**Computed maximum atomic spin moment and band gap on the k-point mesh for crystals that contain rubidium**

We calculated the maximum atomic spin moment and band gap on the k-point mesh of 13 crystals that contain rubidium with r2SCAN in VASP and list the results below. The crystal structures had been relaxed beforehand with PBE+U. Gaps under 0.1 eV are given as zero.

```json
[
  {"crystal": "Cs2RbMn3F9 (P6_3/mmc)", "max. spin moment of an atom (μB)": 4.60, "gap on the k-point mesh (eV)": 3.8},
  {"crystal": "RbKNiF4 (P4/mmm)", "max. spin moment of an atom (μB)": 1.74, "gap on the k-point mesh (eV)": 3.2},
  {"crystal": "RbCaV3O9 (P-6c2)", "max. spin moment of an atom (μB)": 0.00, "gap on the k-point mesh (eV)": 3.0},
  {"crystal": "Rb3Fe2F9 (P6_3/mmc)", "max. spin moment of an atom (μB)": 4.24, "gap on the k-point mesh (eV)": 2.8},
  {"crystal": "RbVGe3O9 (P-6c2)", "max. spin moment of an atom (μB)": 0.00, "gap on the k-point mesh (eV)": 1.8},
  {"crystal": "RbCrCoF6 (C2/m)", "max. spin moment of an atom (μB)": 2.88, "gap on the k-point mesh (eV)": 1.4},
  {"crystal": "Rb4Mn2NiO6 (C2/m)", "max. spin moment of an atom (μB)": 3.59, "gap on the k-point mesh (eV)": 1.1},
  {"crystal": "RbKFe2F6 (P4/mmm)", "max. spin moment of an atom (μB)": 3.67, "gap on the k-point mesh (eV)": 1.1},
  {"crystal": "RbK3VO4 (P-1)", "max. spin moment of an atom (μB)": 0.91, "gap on the k-point mesh (eV)": 0.5},
  {"crystal": "Rb2Co2Bi2O7 (C2/m)", "max. spin moment of an atom (μB)": 2.87, "gap on the k-point mesh (eV)": 0.4},
  {"crystal": "RbNaCrO3 (Cmcm)", "max. spin moment of an atom (μB)": 2.03, "gap on the k-point mesh (eV)": 0.2},
  {"crystal": "RbCoAgO2 (Cccm)", "max. spin moment of an atom (μB)": 2.52, "gap on the k-point mesh (eV)": 0.0},
  {"crystal": "RbNiAgO2 (Cccm)", "max. spin moment of an atom (μB)": 1.51, "gap on the k-point mesh (eV)": 0.0}
]
```

Across the table, the maximum atomic spin moment varies without evident dependence on the band gap on the k-point mesh. Averaged over the 8 crystals that contain oxygen, the band gap on the k-point mesh is 0.9 eV, against 2.5 eV for the rest.